Ionisation energy, minimum direct gap and electron affinity of films with (11-20) faces

The table lists ionisation energy, minimum direct gap and electron affinity for 16 films with (11-20) faces. All values were calculated with PBE0@PBE in GPAW. Before these calculations, all structures had been relaxed with PBE.

| crystal | crystal structure | film | ionisation energy (eV) | minimum direct gap (eV) | electron affinity (eV) |
|---|---|---|---|---|---|
| HfAlN2F(11-20) | P-6m2 | 11.6 Å | 5.15 | 2.447 | 2.70 |
| YAl2InN4(11-20) | P3m1 | 6.8 Å | 5.65 | 3.224 | 2.49 |
| Mg2PBr(11-20) | R3m | 12.7 Å | 5.97 | 2.414 | 3.57 |
| GaInP2(11-20) | R3m | 8.1 Å | 6.05 | 2.813 | 3.33 |
| AlAs(11-20) | wurtzite | 8.1 Å | 6.27 | 3.056 | 3.21 |
| AlGaInP3(11-20) | P3m1 | 6.0 Å | 6.28 | 2.138 | 4.31 |
| BeCdTeSe(11-20) | P3m1 | 12.5 Å | 6.34 | 2.985 | 3.35 |
| GaAlP2(11-20) | P3m1 | 9.7 Å | 6.43 | 3.350 | 3.43 |
| AlGaIn2N4(11-20) | P3m1 | 8.4 Å | 6.49 | 2.462 | 4.03 |
| Cd2TeSe(11-20) | P3m1 | 6.8 Å | 6.49 | 3.046 | 3.44 |
| CsGeBr3(11-20) | R3m | 12.0 Å | 6.54 | 3.711 | 2.83 |
| AlP(11-20) | wurtzite | 3.9 Å | 6.85 | 3.911 | 3.13 |
| ZnCd2SeS2(11-20) | P3m1 | 8.3 Å | 6.92 | 3.248 | 3.67 |
| ZnCdSeS(11-20) | P3m1 | 4.1 Å | 7.24 | 4.173 | 3.07 |
| MgZnO2(11-20) | P3m1 | 4.9 Å | 7.53 | 4.643 | 2.89 |
| NaHClF(11-20) | R3m | 6.1 Å | 8.28 | 6.878 | 1.40 |

Ionisation energy ranges from 5.15 eV for HfAlN2F(11-20) to 8.28 eV for NaHClF(11-20). The minimum direct gap follows the ionisation energy in most cases. A higher ionisation energy tends to mean a larger minimum direct gap. Compare AlGaIn2N4(11-20) with YAl2InN4(11-20). AlGaIn2N4(11-20) has the higher ionisation energy (6.49 eV against 5.65 eV), but its minimum direct gap is smaller (2.462 eV against 3.224 eV). Mean ionisation energy: 5.76 eV for the 3 crystals that contain nitrogen, 6.71 eV for the rest.